### Mean nearest-neighbour distance, elastic constant C44 and elastic constant C33 of crystals of two elements

Here you will find calculated values of the mean nearest-neighbour distance, elastic constant C44 and elastic constant C33 for 9 crystals of two elements. The calculations were done with PET-MAD-S 1.6+D3(BJ) in UPET 0.3.1.

| crystal | mean nearest-neighbour distance (Å) | C44 (GPa) | C33 (GPa) |
|---|---|---|---|
| HgTe (P3_221) | 2.70 | 18.63 | 45 |
| InTe (P-6m2) | 2.82 | 9.83 | 38 |
| ZnTe (wurtzite) | 2.63 | 20.02 | 99 |
| GaN (wurtzite) | 1.94 | 93.98 | 387 |
| AuBr (P4_2/ncm) | 2.48 | 9.76 | 28 |
| AlAs (wurtzite) | 2.45 | 31.72 | 152 |
| InP (R-3m) | 2.38 | 24.83 | 143 |
| ZrO2 (P4_2/nmc) | 2.07 | 33.04 | 302 |
| Sb2Se3 (R-3m) | 2.83 | 23.95 | 50 |

Of all crystals in the table, GaN has the highest elastic constant C44 (93.98 GPa) and AuBr the lowest (9.76 GPa). The elastic constant C44 and the elastic constant C33 tend to go together in this table: a higher elastic constant C44 usually comes with a higher elastic constant C33. Not every pair follows the trend. Sb2Se3, whose elastic constant C44 is higher than that of ZnTe (23.95 GPa versus 20.02 GPa), has an elastic constant C33 of 50 GPa, which is lower than the 99 GPa found for ZnTe.